# Calculated density and mean nearest-neighbour distance for crystals that contain hafnium

For 14 crystals that contain hafnium, the density and mean nearest-neighbour distance were computed at the PW91 level with SIESTA. The table gives the results.

\begin{tabular}{lrrr}
\hline
crystal & structure & density (g/cm³) & mean nearest-neighbour distance (Å) \\
\hline
HfTiO4 & Pc & 7.3 & 1.92 \\
HfB2 & P6/mmm & 11.1 & 2.05 \\
ZrHfNb2O8 & Pmm2 & 7.3 & 2.06 \\
HfTiPb2O6 & Amm2 & 8.9 & 2.06 \\
HfO2 & P2\_1/c & 9.9 & 2.08 \\
HfMoN & P3m1 & 11.5 & 2.17 \\
BaCaHf2O6 & I-42m & 7.5 & 2.20 \\
ZrHfCN & P2/m & 9.8 & 2.30 \\
ZrHfCN & R3m & 9.8 & 2.31 \\
ZrHfNiP & P2\_1/m & 9.0 & 2.50 \\
HfTi3Si4 & Pmn2\_1 & 5.8 & 2.52 \\
Hf4WSi5 & R-3m & 9.3 & 2.63 \\
Hf2TaNbV8 & R3m & 9.1 & 2.67 \\
BaHfPCl & R3m & 6.2 & 2.78 \\
\hline
\end{tabular}

The mean nearest-neighbour distance is largest for BaHfPCl at 2.78 Å and smallest for HfTiO4 at 1.92 Å. Sorting the crystals by mean nearest-neighbour distance gives no recognizable pattern in the density. With mean nearest-neighbour distances of 2.50 Å and 2.52 Å, ZrHfNiP and HfTi3Si4 are close in mean nearest-neighbour distance. Their densities differ clearly, at 9.0 g/cm³ and 5.8 g/cm³.